# Computed mean nearest-neighbour distance and work function for films that contain tellurium

Listed here are the mean nearest-neighbour distance and work function of 7 films that contain tellurium. Each value was computed with PBE in VASP.

```
crystal          crystal structure                     film  mean nearest-neighbour distance (Å)  work function (eV)
Ru2Sb2TeS(001)                P2_1                    6.0 Å                                2.429                 4.0
CrGeTe2(10-10)                   –  11 Å, Te at the surface                                2.825                 4.4
InPbTe2(11-20)                R-3m                    6.8 Å                                3.092                 4.6
MgTe2(111)                    Pa-3                    4.1 Å                                2.741                 4.7
CoTe2(010)                       –   9 Å, Te at the surface                                2.513                 4.7
PdTe2(10-10)                     –  11 Å, Te at the surface                                2.675                 4.8
Pd3Te4I2(10-10)                  –   11 Å, I at the surface                                2.692                 5.2
```

In this table, the mean nearest-neighbour distance does not clearly track the work function. At 5.2 eV, the work function of Pd3Te4I2(10-10) is the largest here. The work function of Ru2Sb2TeS(001), 4.0 eV, is the smallest.